# Point defects in crystals that contain gold: change in volume per atom, density of states near the Fermi level and distance to the site's neighbours

Here you find 8 point defects in crystals that contain gold with their change in volume per atom, density of states near the Fermi level and distance to the site's neighbours, all calculated with r2SCAN+SOC using the unnamed code.

\begin{tabular}{lrrrrr}
\hline
crystal & crystal structure & defect & change in volume (\%) & DOS within 0.4 eV of the Fermi level (states/eV per atom) & mean distance to neighbours (Å) \\
\hline
Nb3Au2 & I4/mmm & Pt-doped, cell of 25 atoms & -0.3 & 0.66 & 3.0164 \\
Au5Sn & R32 & Ca-doped, cell of 24 atoms & 1.0 & 0.28 & 3.0048 \\
CaAu2Ge2 & I4/mmm & Sb-doped, cell of 25 atoms & 2.5 & 0.29 & 2.8287 \\
Au & fcc & Hf-doped, cell of 27 atoms & 0.7 & 0.35 & 2.8878 \\
Cu3Au & Cu3Au type & Ag-doped, cell of 32 atoms & 0.0 & 0.29 & 2.6382 \\
AuSn & NiAs type & Na-doped, cell of 32 atoms & -0.4 & 0.32 & 2.9649 \\
Ti3Au & Pm-3n & 25\% Ni & -2.2 & 1.06 & 2.7749 \\
CuAu & P4/mmm & Cd-doped, cell of 32 atoms & 0.4 & 0.28 & 2.7689 \\
\hline
\end{tabular}

- The change in volume per atom ranges from −2.2 % for Ti3Au with 25% Ni up to 2.5 % for Sb-doped CaAu2Ge2.
- Crystals with a higher density of states near the Fermi level mostly have a smaller change in volume per atom.
- Compare Sb-doped CaAu2Ge2 with Cd-doped CuAu: with density of states near the Fermi level values of 0.29 states/eV per atom and 0.28 states/eV per atom, the density of states near the Fermi level of Sb-doped CaAu2Ge2 is higher. Its change in volume per atom, however, is larger, at 2.5 % against 0.4 %.